Exercise on crystals of space group P3m1: density and volume per atom

For this exercise we calculated the density and volume per atom of 7 crystals of space group P3m1 with MACE-MPA-0+D3(BJ), using MACE, and collected the results in the table. The mean atomic mass in the table is not a result of the calculations. It follows from the formula alone.

| crystal | mean atomic mass (u) | density (g/cm³) | volume per atom (Å³) |
|---|---|---|---|
| CdHg2Se3 | 125.1 | 7.047 | 29.47 |
| CdHg2Te3 | 149.4 | 7.035 | 35.26 |
| CdHg2S3 | 101.6 | 6.531 | 25.84 |
| BeCdTeSe | 82.0 | 5.478 | 24.86 |
| GaInSeS | 73.9 | 4.736 | 25.91 |
| ZrSiC2 | 35.8 | 4.471 | 13.31 |
| HfSi3O8 | 32.6 | 2.717 | 19.90 |

- No crystal in the table exceeds CdHg2Te3 in volume per atom (35.26 Å³), and none falls below ZrSiC2 (13.31 Å³).
- In most cases, the crystal with the higher mean atomic mass also has the larger volume per atom.
- The tendency does not hold for CdHg2S3 and GaInSeS. The mean atomic mass of CdHg2S3 is higher, 101.6 u against 73.9 u, but its volume per atom, 25.84 Å³, is smaller than that of GaInSeS, 25.91 Å³.
- Along CdHg2S3 25.84 Å³, CdHg2Se3 29.47 Å³, CdHg2Te3 35.26 Å³, where a single element is replaced by the next one down its group, the volume per atom increases steadily.
- The 3 crystals that contain mercury have a mean volume per atom of 30.19 Å³, the others one of 21.00 Å³.